For 12 crystals that contain germanium, we calculated the densities of states near the Fermi level. The calculations used PBEsol+SOC and were carried out in GPAW. The crystal structures were relaxed beforehand with PBEsol. Unlike the other columns, the mean atomic mass is not a calculated value. It is read off the formula.

```
crystal        structure  DOS within 0.2 eV of the Fermi level (states/eV per atom)  mean atomic mass (u)
Re2SiGe             P2_1                                                       0.72                   118
HfTiGe2             Amm2                                                       0.45                    93
Ca3GeN             Pm-3m                                                       0.74                    41
Ge3SnS4             Pmmm                                                       0.04                    58
Ca2Mg2ScHfGe4       Amm2                                                       0.37                    64
CaGe                Cmcm                                                       0.44                    56
Ta2Nb2Si3Ge           Pm                                                       0.40                    88
ScGe                Cmcm                                                       0.50                    59
BaGe                Cmcm                                                       0.33                   105
PtGe3S4             Pmmm                                                       0.35                    68
Ge5C               I-4m2                                                       0.11                    63
NbGe2             P6_222                                                       0.43                    79
```

Ca3GeN has the highest density of states near the Fermi level in the table. The lowest belongs to Ge3SnS4. In this table, the density of states near the Fermi level and the mean atomic mass show no clear relation.